Density and lattice parameter a across a set of crystals with the hcp structure

Listed below are density and lattice parameter a of 8 crystals with the hcp structure. Every value was calculated with PBE+D3(BJ) using CP2K.

```
crystal  density (g/cm³)  a (Å)
Li                 0.609   2.99
Mg                 1.817   3.17
Cs                 1.889   5.50
Sb                 7.668   3.41
Cd                 8.671   2.96
Cu                 9.216   2.53
Ag                10.599   2.88
Au                18.992   2.89
```

Of the crystals in the table, Cs has the largest lattice parameter a, 5.50 Å, and Cu the smallest lattice parameter a, 2.53 Å. A tendency is clear: where the density is higher, the lattice parameter a is mostly smaller. Compare Cs with Li: Cs has the higher density, 1.889 g/cm³ against 0.609 g/cm³, and still its lattice parameter a (5.50 Å) is larger than that of Li (2.99 Å). In Au versus Cu the tendency breaks down too. Although Au has the higher density, at 18.992 g/cm³ against 9.216 g/cm³, the lattice parameter a of Au (2.89 Å) is larger than that of Cu (2.53 Å).